Calculated with PBE+D3(BJ) in GPAW 26.7.0, the density and lattice parameter a of 9 crystals of space group P-4m2 that contain antimony are set out below.

| crystal | density (g/cm³) | a (Å) |
|---|---|---|
| Al3InSb2As2 | 4.5 | 4.254 |
| GaAlSb2 | 4.9 | 4.342 |
| AlGaIn2Sb4 | 5.3 | 4.476 |
| Ga2SbP | 5.0 | 4.104 |
| GaInSb2 | 5.6 | 4.467 |
| In2SbP | 5.3 | 4.381 |
| Al2SbAs | 4.0 | 4.178 |
| Ga2SbAs | 5.4 | 4.187 |
| Al2SbP | 3.5 | 4.092 |

At 5.6 g/cm³, the density of GaInSb2 is the highest in the table. The density of Al2SbP, at 3.5 g/cm³, is the lowest. The lattice parameters a and densities broadly rise together: crystals with a larger lattice parameter a mostly show a higher density. Compare Al3InSb2As2 with Ga2SbP: the lattice parameter a is 4.254 Å for Al3InSb2As2 and 4.104 Å for Ga2SbP, so larger for Al3InSb2As2, whereas the density of Al3InSb2As2, 4.5 g/cm³, is lower than that of Ga2SbP, 5.0 g/cm³. Another exception is found for GaAlSb2 and Ga2SbAs. Of the two, GaAlSb2 has the larger lattice parameter a, at 4.342 Å against 4.187 Å, but its density (4.9 g/cm³) is lower than that of Ga2SbAs (5.4 g/cm³).